The outward shift of the neighbours, maximum shift of a host atom and defect formation energy of point defects in crystals that contain silver from calculation

Each of the 9 point defects in crystals that contain silver in the table has been treated with PET-OMat-S in UPET, and the outward shift of the neighbours, maximum shift of a host atom and defect formation energy given there are the results of these calculations.

```
crystal     crystal structure                                                 defect  mean outward shift of neighbours (Å)  max. shift of a host atom (Å)  defect formation energy (eV)
Cs5AgSe3                P-62m                           Se vacancy, cell of 26 atoms                                  −2.4                           2.39                         2.629
TaCr3Ag2S8               R-3m    S vacancy (next to 1 Ag and 3 Cr), cell of 27 atoms                                  −0.4                           1.70                         2.029
Ta2AgSb3                P-4m2             Sb vacancy (8-fold site), cell of 23 atoms                                  −0.2                           0.39                         2.238
TiAl2Ag                P4/mmm                           Ag vacancy, cell of 31 atoms                                   0.0                           0.06                         0.513
Cu2AgPd                P4/mmm                           Cu vacancy, cell of 31 atoms                                   0.0                           0.10                         0.851
Ni7Ag                   Fm-3m  Ni vacancy (next to 2 Ag and 10 Ni), cell of 31 atoms                                   0.0                           0.16                         1.239
Ag2O3                    Fdd2                           Ag vacancy, cell of 29 atoms                                   0.0                           0.31                         3.569
Na5Ag3O4               I4/mmm      Na-on-Ag antisite (site 1 of 2), cell of 24 atoms                                   0.1                           0.07                        −1.278
TaAgS3                   Cmcm                    Ag-on-Ta antisite, cell of 30 atoms                                   0.2                           0.38                         4.485
```

Broadly speaking, maximum shift of a host atom and defect formation energy move together: the crystals whose maximum shift of a host atom is larger mostly show a higher defect formation energy. The tendency is not without exceptions. Thus the S vacancy in TaCr3Ag2S8 has a larger maximum shift of a host atom than the Ag vacancy in Ag2O3 (1.70 Å against 0.31 Å), yet its defect formation energy is lower: 2.029 eV compared with 3.569 eV. Taken together, the 3 crystals that contain tantalum reach a mean defect formation energy of 2.917 eV. For the remaining crystals the mean is 1.254 eV.

Here the defects carry no charge, and the energies assume that atoms are exchanged with the pure elements.